## Crystals of space group Fm-3m that contain oxygen and their band gaps

The table holds calculated band gaps. It covers 11 crystals of space group Fm-3m that contain oxygen. The calculations used WC in FLEUR MaX-R8.1. The geometries come from an earlier relaxation with PBEsol. The mean atomic mass is not a calculated result. It follows from the formula.

```
crystal    band gap (eV)  mean atomic mass (u)
Ba2ZrSnO6          4.104                    58
Sr2TaGaO6          3.992                    52
Sr2TaAlO6          3.695                    48
Sr2NbGaO6          3.392                    43
Ba2ZrHfO6          3.357                    64
Ba2ZrTiO6          2.363                    51
LaScAl2O6          1.796                    33
Sr2VGaO6           1.448                    39
TiAlBi2O6          0.000                    59
BaCaNb2O6          0.000                    46
Sr2ScReO6          0.000                    50
```

Series: Sr2VGaO6 1.448 eV, Sr2NbGaO6 3.392 eV, Sr2TaGaO6 3.992 eV. One element is replaced by the next one down its group. Each time the band gap grows. In this table the mean atomic mass and the band gap show no clear relation. A close mean atomic mass does not imply a close band gap. For Ba2ZrTiO6 the values are 51 u and 2.363 eV. For Sr2ScReO6 they are 50 u and 0.000 eV. A calculated result says nothing about synthesis. Some of these crystals are known only on paper.